Here are 13 elemental crystals. Their density and volume per atom were calculated with PBE in VASP.

| crystal | structure | density (g/cm³) | volume per atom (Å³) |
|---|---|---|---|
| Be | Fd-3m | 1.8 | 8.2 |
| Ni | Fddd | 8.9 | 11.0 |
| Cu | Pm-3n | 8.6 | 12.3 |
| Pt | I4_1/amd | 18.9 | 17.1 |
| Se | Cmme | 5.8 | 22.5 |
| Ge | Ccce | 5.3 | 22.8 |
| Si | P4_322 | 2.0 | 23.1 |
| Pt | diamond | 13.5 | 24.0 |
| Lu | hcp | 10.0 | 29.1 |
| Sb | P1 | 6.7 | 30.2 |
| In | P4/mbm | 6.2 | 30.9 |
| Ba | Fmmm | 3.6 | 63.4 |
| Ba | Immm | 3.6 | 63.5 |

Here the volume per atom and the density look unrelated. Dividing the mean atomic mass by the volume per atom gives the density. In u and Å³, multiplying by 1.6605 yields g/cm³. The density ranges from 1.8 g/cm³ for Be to 18.9 g/cm³ for Pt (I4_1/amd).

Expect slightly too large volumes from PBE, and correspondingly slightly low densities.